# Table of elastic constant C12 and shear modulus for crystals of space group P3m1

The table lists elastic constant C12 and shear modulus for 15 crystals of space group P3m1, calculated with MACE-MPA-0 in MACE 0.3.16.

```
crystal     C12 (GPa)  shear modulus (GPa)
HfTaNbC3       181.76                208.6
Mg3ZnO4        103.55                 47.7
Al2CoAg         85.89                 36.8
CrCoAsP         77.60                 54.8
Ga2InAsN2       60.24                 37.7
GaCuO2          56.00                 15.9
In6AsP2N3       55.35                 26.9
CdSiTeC         47.45                 12.4
Mg2SeS          45.15                 16.8
CdZnS2          44.74                 21.5
InBP2           40.84                 23.4
MgZn2CdSe4      38.15                 18.9
AlGa2Sb3        33.78                 25.6
AlInBiAs        31.33                 10.8
NaLiS2          24.21                 10.7
```

Crystals with a higher elastic constant C12 mostly have a higher shear modulus, with some exceptions. Compare GaCuO2 and AlGa2Sb3. GaCuO2 has a higher elastic constant C12 (56.00 GPa vs 33.78 GPa), but its shear modulus is lower: 15.9 GPa vs 25.6 GPa. HfTaNbC3 has the highest shear modulus at 208.6 GPa. NaLiS2 has the lowest shear modulus at 10.7 GPa.